This entry collects calculated values of the distance to the site's neighbours and change in volume per atom for 8 point defects in crystals that contain oxygen. All calculations were carried out in SevenNet 0.13.0 at the SevenNet-0 level.

\begin{tabular}{lrrrr}
\hline
crystal & crystal structure & defect & mean distance to neighbours (Å) & change in volume (\%) \\
\hline
MgZn4O5 & C2/m & Sn-doped, cell of 30 atoms & 2.3839 & 5.564 \\
ZrHf3O8 & Pmm2 & Y-doped, cell of 24 atoms & 2.2702 & 2.958 \\
ScPO4 & I4\_1/amd & As-doped, cell of 36 atoms & 1.7024 & 1.909 \\
Nb4O5 & P4\_2/nmc & N-doped, cell of 36 atoms & 2.1534 & 0.025 \\
MnN2O6 & Pa-3 & Cr-doped, cell of 36 atoms & 2.0832 & -0.832 \\
AlInCdO4 & Imma & Cu-doped, cell of 28 atoms & 2.1752 & -1.358 \\
MgSnO3 & R32 & 25\% Ga & 2.0613 & -1.961 \\
Ag2PdP2O7 & C2/c & N-doped, cell of 24 atoms & 1.6103 & -2.595 \\
\hline
\end{tabular}

At the upper end of the change in volume per atom values stands Sn-doped MgZn4O5, with 5.564 %. At the lower end stands N-doped Ag2PdP2O7, with -2.595 %. In general, a larger change in volume per atom goes together with a larger distance to the site's neighbours in this set, although the relation is not strict. The tendency does not hold for As-doped ScPO4 and Cu-doped AlInCdO4. With a change in volume per atom of 1.909 %, As-doped ScPO4 exceeds Cu-doped AlInCdO4 (-1.358 %) in this respect, but its distance to the site's neighbours of 1.7024 Å is smaller than that of Cu-doped AlInCdO4, which is 2.1752 Å.